### Computed bulk modulus, Poisson's ratio and transverse speed of sound of crystals that contain sodium

In this experiment 7 crystals that contain sodium were calculated with PBEsol+D3 in SIESTA, and their bulk modulus, Poisson's ratio and transverse speed of sound are set out below.

\begin{tabular}{lrrrr}
\hline
crystal & structure & bulk modulus (GPa) & Poisson's ratio & transverse speed of sound (km/s) \\
\hline
NaH & rock salt & 23.15 & 0.1507 & 3.75 \\
KNa3H4 & Pm-3m & 19.48 & 0.1766 & 3.31 \\
KNaH2 & P4/mmm & 18.27 & 0.1931 & 3.08 \\
K3NaH4 & Pm-3m & 15.65 & 0.1936 & 2.82 \\
NaClO3 & P2\_1/m & 36.00 & 0.2976 & 2.50 \\
CsNaGeF6 & F-43m & 36.00 & 0.3069 & 2.06 \\
NaAgBr2 & R-3m & 35.34 & 0.3374 & 1.59 \\
\hline
\end{tabular}

Ranking the table by transverse speed of sound reproduces the ranking by Poisson's ratio backwards, entry for entry.